We calculated the band gaps of 13 crystals that contain iodine. The calculations used PBE0@PBE and were run in GPAW. Relaxation of the structures was done earlier, with PBEsol. The calculations do not give the mean atomic mass. It is derived from the formula of each crystal.

| crystal | mean atomic mass (u) | band gap (eV) |
|---|---|---|
| LiIO4 (I4_1/a) | 33 | 4.40 |
| SeICl (R-3) | 80 | 2.19 |
| Ca3AsI3 (Pm-3m) | 82 | 2.86 |
| RbKIBr (P4/mmm) | 83 | 5.88 |
| Rb2TeI3Cl3 (R3m) | 87 | 3.12 |
| NaCaI3 (Pnma) | 89 | 5.42 |
| CsRbICl (P4mm) | 95 | 5.92 |
| Cs2Pb2I3Br3 (Cmmm) | 130 | 2.48 |
| CsBaI3 (Pnma) | 130 | 5.43 |
| RbPb2I5 (I4/mcm) | 142 | 3.37 |
| CsPbI3 (Amm2) | 144 | 2.59 |
| CsPbI3 (Pnma) | 144 | 3.84 |
| Hg2IBr (I4mm) | 152 | 2.81 |

At the top of the range in band gap is CsRbICl, with 5.92 eV. At the bottom is SeICl, with 2.19 eV. The data give no clear trend between the mean atomic mass and the band gap. The mean atomic mass of Ca3AsI3 is 82 u, close to the 83 u of RbKIBr. The band gap, however, is 2.86 eV for Ca3AsI3 and 5.88 eV for RbKIBr.